Calculations with PBEsol in VASP 6.6.1 provide the change in volume per atom and distance to the site's neighbours of 16 scandium-doped crystals, which are set out in the table below.

| crystal | crystal structure | defect | change in volume (%) | mean distance to neighbours (Å) |
|---|---|---|---|---|
| CaPdF6 | R-3 | Sc-doped, cell of 32 atoms | -1.00 | 2.0320 |
| GaAlN2 | P3m1 | Sc-doped, cell of 32 atoms | 2.03 | 2.0419 |
| Al5Ga3N8 | Pm | Sc-doped, cell of 32 atoms | 1.95 | 2.0596 |
| GaIn3O6 | R3 | Sc-doped, cell of 40 atoms | -0.51 | 2.1386 |
| NbSiC2 | P6_3mc | Sc-doped, cell of 32 atoms | 0.62 | 2.1488 |
| Ti2TaSi3C6 | P3m1 | Sc-doped, cell of 36 atoms | 1.13 | 2.1504 |
| TaSiC2 | P3m1 | Sc-doped, cell of 48 atoms | 0.49 | 2.1687 |
| CaMgF4 | P4/mmm | Sc-doped, cell of 24 atoms | -1.35 | 2.2189 |
| Mg2OsH6 | Fm-3m | Sc-doped, cell of 72 atoms | 0.06 | 2.2976 |
| Zr3HfC4 | P4/mmm | Sc-doped, cell of 32 atoms | -0.20 | 2.3339 |
| YH3O3 | P6_3 | Sc-doped, cell of 28 atoms | -2.08 | 2.3668 |
| Cs2WCl6 | Fm-3m | Sc-doped, cell of 36 atoms | 2.32 | 2.4817 |
| AlPd | CsCl type | Sc-doped, cell of 32 atoms | 1.50 | 2.7065 |
| HfFe2MoSb2 | R3m | Sc-doped, cell of 24 atoms | 0.14 | 2.8248 |
| HfV2 | cubic Laves | Sc-doped, cell of 24 atoms | 1.07 | 3.1056 |
| Hf2Ge | I4/mcm | Sc-doped, cell of 24 atoms | 0.34 | 3.1885 |

The largest change in volume per atom in the table is found for Sc-doped Cs2WCl6, namely 2.32 %, and the smallest for Sc-doped YH3O3, namely -2.08 %. The change in volume per atom offers little guidance as to the distance to the site's neighbours here, since the two show no clear connection across the table. For the 3 crystals that contain aluminium, the change in volume per atom averages 1.83 %, whereas for the remaining crystals it averages 0.08 %.